The table lists the density and volume per atom of 6 crystals of the CsCl type, calculated with PET-MAD-S 1.6+D3(BJ) in UPET 0.3.1. The mean atomic mass follows directly from the formula of each crystal and is not a calculated result.

```
crystal	density (g/cm³)	volume per atom (Å³)	mean atomic mass (u)
KCl	2.38	25.971	37.3
RbBr	4.01	34.238	82.7
CsH	4.09	27.179	67.0
RbI	4.21	41.894	106.2
CsBr	4.51	39.208	106.4
CuCl	5.26	15.614	49.5
```

A higher mean atomic mass mostly goes with a larger volume per atom. The tendency does not hold for CsBr compared with RbI. With mean atomic mass values of 106.4 u and 106.2 u, their volumes per atom are 39.208 Å³ and 41.894 Å³, so the volume per atom of CsBr is smaller. The largest volume per atom in the table is found for RbI (41.894 Å³), the smallest for CuCl (15.614 Å³).